Transverse speed of sound, lattice parameter a and elastic constant C12 of crystals with the antifluorite structure

Calculations with PBEsol in Quantum ESPRESSO 7.5 give the transverse speed of sound, lattice parameter a and elastic constant C12 shown here. The set holds 10 crystals with the antifluorite structure. Mean atomic mass needs no calculation. The formula alone gives it.

| crystal | transverse speed of sound (km/s) | mean atomic mass (u) | a (Å) | C12 (GPa) |
|---|---|---|---|---|
| Sr2Si | 2.40 | 68 | 7.539 | 12.87 |
| Ca2Si | 3.55 | 36 | 7.090 | 15.75 |
| In2Ge | 0.80 | 101 | 6.750 | 45.71 |
| Li2Te | 2.32 | 47 | 6.448 | 16.77 |
| In2Pt | 1.68 | 142 | 6.352 | 90.04 |
| Ir2Sb | 2.10 | 169 | 6.003 | 170.12 |
| Al2Pt | 2.27 | 83 | 5.893 | 114.60 |
| Be2Ge | 3.61 | 30 | 5.329 | 76.40 |
| Zn2C | 3.47 | 48 | 5.128 | 68.91 |
| Cu2C | 3.09 | 46 | 4.911 | 120.68 |

As a rule, a higher mean atomic mass goes with a lower transverse speed of sound. Some crystals may not follow it. One exception is Ir2Sb compared with In2Ge. The mean atomic mass of Ir2Sb is higher (169 u against 101 u). Its transverse speed of sound, 2.10 km/s, is still higher than the 0.80 km/s of In2Ge. Of all the crystals here, Be2Ge has the highest transverse speed of sound. Its value is 3.61 km/s. The lowest transverse speed of sound is that of In2Ge, 0.80 km/s.